Using SevenNet-0+D3(BJ) in SevenNet, we calculated the volume per atom and density of 20 crystals of two elements, and the results are collected in the table below. Mean atomic masses come straight from the formulae rather than from the calculations.

| crystal | structure | volume per atom (Å³) | mean atomic mass (u) | density (g/cm³) |
|---|---|---|---|---|
| CF4 | C2/c | 13.9 | 18 | 2.11 |
| CrO3 | Ama2 | 13.9 | 25 | 2.98 |
| Si3N4 | P31c | 10.5 | 20 | 3.17 |
| AsF5 | I4/m | 13.9 | 28 | 3.38 |
| CO2 | P3_221 | 7.2 | 15 | 3.39 |
| RbI | CsCl type | 41.7 | 106 | 4.22 |
| Nb2O5 | Cmmm | 14.3 | 38 | 4.42 |
| Cu2Se | Pn-3m | 23.3 | 69 | 4.90 |
| ZrI4 | P2/c | 38.3 | 120 | 5.19 |
| ZnO | R3m | 12.1 | 41 | 5.56 |
| ZrSe2 | CdI2 type | 24.2 | 83 | 5.69 |
| ZrO2 | Pca2_1 | 11.6 | 41 | 5.90 |
| TeO2 | Pbca | 14.7 | 53 | 5.99 |
| GeO2 | rutile | 9.6 | 35 | 6.05 |
| Ru2Si3 | Pbcn | 13.6 | 57 | 7.00 |
| Bi2S3 | Pnma | 23.8 | 103 | 7.16 |
| HgBr | I4/mmm | 30.6 | 140 | 7.62 |
| HgS | P3_221 | 24.0 | 116 | 8.05 |
| BiF3 | P6_3/mmc | 12.9 | 66 | 8.56 |
| TaN | I4_1md | 10.8 | 97 | 15.06 |

The volume per atom spans the range from 7.2 Å³ for CO2 to 41.7 Å³ for RbI. As a loose trend, the volume per atom is larger in those crystals whose mean atomic mass is higher. One pair that breaks the pattern is TaN and Nb2O5. Although TaN has a higher mean atomic mass (97 u, compared with 38 u for Nb2O5), its volume per atom is smaller (10.8 Å³, compared with 14.3 Å³). The same thing happens with ZrO2 and CF4, whose mean atomic masses are 41 u and 18 u respectively. Despite the higher mean atomic mass, ZrO2 ends up with a volume per atom of 11.6 Å³, which is smaller than the 13.9 Å³ of CF4. Among the 7 crystals that contain oxygen, the mean volume per atom comes to 11.9 Å³, whereas the other crystals average 21.7 Å³.